Computed values of density of states near the Fermi level and density for crystals that contain palladium

The table lists the density of states near the Fermi level and density of 15 crystals that contain palladium, calculated with rev-vdW-DF2 in CP2K. The column of mean atomic mass follows from the chemical formula and was not calculated.

| crystal | DOS within 0.2 eV of the Fermi level (states/eV per atom) | mean atomic mass (u) | density (g/cm³) |
|---|---|---|---|
| Li2AlPd (F-43m) | 0.4 | 36.82 | 4.3 |
| Li2Pd (R3m) | 0.3 | 40.10 | 4.3 |
| SrPd2Si2 (I4/mmm) | 0.6 | 71.33 | 6.4 |
| SrPd2P2 (I4/mmm) | 0.4 | 72.48 | 6.7 |
| BaPd2P2 (I4/mmm) | 0.4 | 82.42 | 7.1 |
| Pd2SiSn (Pmn2_1) | 0.3 | 89.91 | 8.4 |
| SrPd2As2 (I4/mmm) | 0.4 | 90.06 | 7.3 |
| Ba2AlPd2 (Fdd2) | 0.7 | 102.90 | 6.3 |
| SrPd2Sb2 (I4/mmm) | 0.4 | 108.80 | 7.3 |
| CdPd (CsCl type) | 0.4 | 109.41 | 10.4 |
| PdPtSi (half-Heusler) | 0.5 | 109.86 | 11.7 |
| InPd (CsCl type) | 0.4 | 110.62 | 10.3 |
| PdWGe (P4/nmm) | 0.6 | 120.96 | 12.2 |
| CuPdSnBi (P3m1) | 0.4 | 124.41 | 9.5 |
| HfPdTe4 (P2/m) | 0.5 | 132.55 | 7.5 |

Crystals with a higher density tend to have a higher mean atomic mass as well, though not without exception. CdPd and HfPdTe4 depart from this pattern. The density is higher for CdPd (10.4 g/cm³) than for HfPdTe4 (7.5 g/cm³), yet the mean atomic mass of CdPd, at 109.41 u, is lower than the 132.55 u found for HfPdTe4. The volume per atom of HfPdTe4 is 29.24 Å³, while that of CdPd is 17.44 Å³. This difference outweighs the heavier atoms of HfPdTe4 and makes it the less dense crystal.